Calculated density, band gap, effective electron mass and volume per atom, crystals that contain thallium

The density, band gap, effective electron mass and volume per atom given here for 6 crystals that contain thallium came from PBE+D3(BJ) calculations run in the unnamed code.

| crystal | density (g/cm³) | band gap (eV) | electron mass (mₑ) | volume per atom (Å³) |
|---|---|---|---|---|
| GaTlS2 (P-6m2) | 5.7 | 0.327 | 0.089 | 24.5 |
| Al5GaTl6Se9S3 (P31m) | 5.8 | 0.481 | 0.099 | 26.8 |
| Al4Ga2Tl6Se9S3 (Cm) | 5.9 | 0.386 | 0.086 | 26.9 |
| LuTlAsCl (R3m) | 7.3 | 1.743 | 0.722 | 28.0 |
| Al2GaTl3TeSe5 (Cm) | 6.1 | 0.436 | 0.085 | 28.4 |
| Al3Tl3TeSe5 (Cm) | 5.9 | 0.609 | 0.109 | 28.4 |

The highest density in the table belonged to LuTlAsCl (7.3 g/cm³), the lowest to GaTlS2 (5.7 g/cm³). In most pairs of crystals, the one with the larger volume per atom also had the higher density. An example that did not follow was Al3Tl3TeSe5 against LuTlAsCl. The volume per atom was 28.4 Å³ for Al3Tl3TeSe5 and 28.0 Å³ for LuTlAsCl, yet the density of Al3Tl3TeSe5 (5.9 g/cm³) was lower than that of LuTlAsCl (7.3 g/cm³). Densities were computed from two quantities: the mean atomic mass in u and the volume per atom in Å³. Dividing the first by the second and multiplying by 1.6605 gave the density in g/cm³.